# Calculated band gap, electron affinity and ionisation energy of sheets that contain tin

For 15 sheets that contain tin, the band gap, electron affinity and ionisation energy were calculated with PBE in Quantum ESPRESSO 7.5. The values are given below.

| crystal | band gap (eV) | electron affinity (eV) | ionisation energy (eV) |
|---|---|---|---|
| Si4Sn2As3P3 | 1.60 | 3.9 | 5.50 |
| SnPS3 | 1.58 | 4.2 | 5.80 |
| SnPbO2 | 2.43 | 2.2 | 4.61 |
| Zr2SnS6 | 0.71 | 5.9 | 6.66 |
| SnS | 1.48 | 3.1 | 4.62 |
| Sn2Se3S | 0.77 | 5.4 | 6.14 |
| GeSnSe4 | 0.26 | 5.5 | 5.81 |
| CrMoSn2Te6 | 0.24 | 4.7 | 4.99 |
| SnCl2 | 2.38 | 4.4 | 6.79 |
| Pt2SnSe6 | 1.05 | 4.4 | 5.47 |
| Pt2SnTe6 | 0.36 | 4.3 | 4.71 |
| SnTe | 0.72 | 3.4 | 4.13 |
| CdSnCl6 | 2.92 | 5.1 | 7.98 |
| GeSnO2 | 2.88 | 2.5 | 5.36 |
| PtSnSe4 | 0.86 | 4.6 | 5.49 |

A larger electron affinity tends to go with a higher ionisation energy, though not in every case. An exception is CrMoSn2Te6: its electron affinity is larger than that of SnPS3 (4.7 eV against 4.2 eV), yet its ionisation energy is lower (4.99 eV against 5.80 eV). Mean electron affinity: 5.0 eV for the 4 crystals that contain selenium, 4.0 eV for all others. The electron affinity ranges from 2.2 eV for SnPbO2 to 5.9 eV for Zr2SnS6.